The table lists the longitudinal speed of sound and mean nearest-neighbour distance of 14 crystals of space group Cm that contain oxygen, all calculated with rigid-ion Morse in LAMMPS.

| crystal | longitudinal speed of sound (km/s) | mean nearest-neighbour distance (Å) |
|---|---|---|
| MgZnSi2GeO8 | 7.679 | 1.7074 |
| MgZnSiO4 | 6.440 | 1.7153 |
| Li4SiGeO6 | 6.313 | 1.7420 |
| Mg2TiSiO6 | 7.892 | 1.7608 |
| Mg2GeSnO6 | 6.537 | 1.8701 |
| Mg2Ti3SnO10 | 7.956 | 1.9100 |
| MgZn6O7 | 6.052 | 1.9642 |
| ZnNiO2 | 5.962 | 1.9660 |
| Mg2Zn3O5 | 6.371 | 1.9668 |
| MgZnO2 | 6.477 | 1.9672 |
| MgCo5O6 | 5.804 | 1.9802 |
| MgCo3O4 | 5.919 | 1.9802 |
| MgZnSn2O6 | 4.887 | 1.9938 |
| CaZrO3 | 5.918 | 2.1175 |

The highest longitudinal speed of sound belongs to Mg2Ti3SnO10, at 7.956 km/s, and the lowest longitudinal speed of sound to MgZnSn2O6, at 4.887 km/s. On the whole, the crystals with a larger mean nearest-neighbour distance are the ones with a lower longitudinal speed of sound.

The trend fails for Mg2Ti3SnO10 and MgZnSiO4. Mg2Ti3SnO10 leads in mean nearest-neighbour distance, 1.9100 Å to 1.7153 Å, and yet its longitudinal speed of sound of 7.956 km/s is higher than the 6.440 km/s of MgZnSiO4. MgZnO2 and Li4SiGeO6 likewise go against the tendency. Although MgZnO2 has a larger mean nearest-neighbour distance than Li4SiGeO6 (1.9672 Å and 1.7420 Å), the longitudinal speed of sound of MgZnO2 is higher (6.477 km/s and 6.313 km/s). For the 4 crystals that contain silicon, the mean longitudinal speed of sound comes to 7.081 km/s. The others average 6.188 km/s.